We calculated the change in volume per atom, density of states near the Fermi level and distance to the site's neighbours of 6 point defects in crystals that contain niobium with PBE in VASP. The table collects the results.

| crystal | crystal structure | defect | change in volume (%) | DOS within 0.4 eV of the Fermi level (states/eV per atom) | mean distance to neighbours (Å) |
|---|---|---|---|---|---|
| TiNbSi4 | F222 | 25% Zr | 1.98 | 0.29 | 2.90 |
| NbCrN | P4/nmm | Mo-doped, cell of 24 atoms | 1.49 | 0.39 | 2.13 |
| NbCo2 | I4_1/amd | 6.25% Mn, −1% biaxial strain in the (001) plane | 0.37 | 1.51 | 2.36 |
| Nb2CN | P3m1 | 5.56% Ta | -0.01 | 0.40 | 2.21 |
| TaNbC2 | P-6m2 | 25% O | -0.42 | 0.52 | 2.19 |
| NbSiC2 | P3m1 | N-doped, cell of 32 atoms | -0.70 | 0.32 | 1.97 |

The distance to the site's neighbours is largest for TiNbSi4 with 25% Zr (2.90 Å) and smallest for N-doped NbSiC2 (1.97 Å). In general, the change in volume per atom is larger for crystals whose distance to the site's neighbours is larger. Nb2CN with 5.56% Ta runs against this tendency: its distance to the site's neighbours is larger than that of Mo-doped NbCrN (2.21 Å vs. 2.13 Å), but its change in volume per atom is smaller (-0.01 % vs. 1.49 %). The mean distance to the site's neighbours is 2.12 Å for the 3 crystals that contain carbon and 2.46 Å for the others.